### Distance to the site's neighbours and density of states near the Fermi level in a set of scandium-doped crystals

The table below lists the distance to the site's neighbours and density of states near the Fermi level of 16 scandium-doped crystals, all calculated with r2SCAN in the unnamed code.

| crystal | crystal structure | defect | mean distance to neighbours (Å) | DOS within 0.4 eV of the Fermi level (states/eV per atom) |
|---|---|---|---|---|
| NbC | rock salt | Sc-doped, cell of 32 atoms | 2.26 | 0.35 |
| TiTaC | Imma | Sc-doped, cell of 24 atoms | 2.27 | 0.59 |
| NbN | WC type | Sc-doped, cell of 36 atoms | 2.27 | 0.27 |
| Hf2Ta2NbC5 | R3m | Sc-doped, cell of 30 atoms | 2.29 | 0.23 |
| Zr3CN | R-3 | Sc-doped, cell of 30 atoms | 2.31 | 0.58 |
| Hf4TiC5 | R-3m | Sc-doped, cell of 30 atoms | 2.33 | 0.16 |
| TiB | Pnma | Sc-doped, cell of 32 atoms | 2.44 | 0.50 |
| ZrB2 | P6/mmm | Sc-doped, cell of 54 atoms | 2.54 | 0.08 |
| ZrWMo2Si4 | Pmm2 | Sc-doped, cell of 32 atoms | 2.69 | 0.41 |
| Nb3Ru | P4/mmm | Sc-doped, cell of 32 atoms | 2.83 | 0.62 |
| TaAl3 | I4/mmm | Sc-doped, cell of 36 atoms | 2.84 | 0.20 |
| ZrReSi | P-62m | Sc-doped, cell of 27 atoms | 2.86 | 0.31 |
| HfAl3 | I4/mmm | Sc-doped, cell of 40 atoms | 2.89 | 0.26 |
| Ti | P6/mmm | Sc-doped, cell of 36 atoms | 3.01 | 0.99 |
| Ti5Nb | P6/mmm | Sc-doped, cell of 36 atoms | 3.04 | 1.12 |
| HfAl2 | P6_3/mmc | Sc-doped, cell of 36 atoms | 3.13 | 0.34 |

The largest distance to the site's neighbours belongs to Sc-doped HfAl2 (3.13 Å). The smallest distance to the site's neighbours belongs to Sc-doped NbC (2.26 Å). Sorting by distance to the site's neighbours leaves the density of states near the Fermi level without a clear pattern.